Calculations with HSE12s in VASP gave the densities of states near the Fermi level shown here for 10 crystals of four elements. Lattice parameters and atomic positions come from an earlier relaxation with r2SCAN. The mean atomic mass derives from the composition alone and was not part of the calculations.

\begin{tabular}{lrrr}
\hline
crystal & structure & DOS within 0.2 eV of the Fermi level (states/eV per atom) & mean atomic mass (u) \\
\hline
TaNbWC3 & P3m1 & 0.32 & 82.29 \\
ZrNbWC3 & P3m1 & 0.28 & 67.33 \\
CoNiPtSi6 & P3m1 & 0.13 & 53.47 \\
CoNiPdSi6 & P3m1 & 0.13 & 43.62 \\
Sc2GeTe2Se2 & R-3m & 0.50 & 82.24 \\
GeSb2Te2Se2 & R-3m & 0.45 & 104.18 \\
TiNbWC3 & P3m1 & 0.28 & 60.11 \\
CoNiRuSi6 & P3m1 & 0.26 & 43.02 \\
CoNiIrSi6 & P3m1 & 0.18 & 53.15 \\
HfNbWC3 & P3m1 & 0.28 & 81.88 \\
\hline
\end{tabular}

The table shows a tendency for the density of states near the Fermi level to be higher in crystals whose mean atomic mass is higher. The tendency does not hold in every case. Compare CoNiPtSi6 and CoNiRuSi6: the former has the higher mean atomic mass (53.47 u against 43.02 u), but its density of states near the Fermi level is lower (0.13 states/eV per atom against 0.26 states/eV per atom). Sc2GeTe2Se2 and HfNbWC3 have nearly the same mean atomic mass (82.24 u and 81.88 u), but their density of states near the Fermi level differs clearly: 0.50 states/eV per atom and 0.28 states/eV per atom.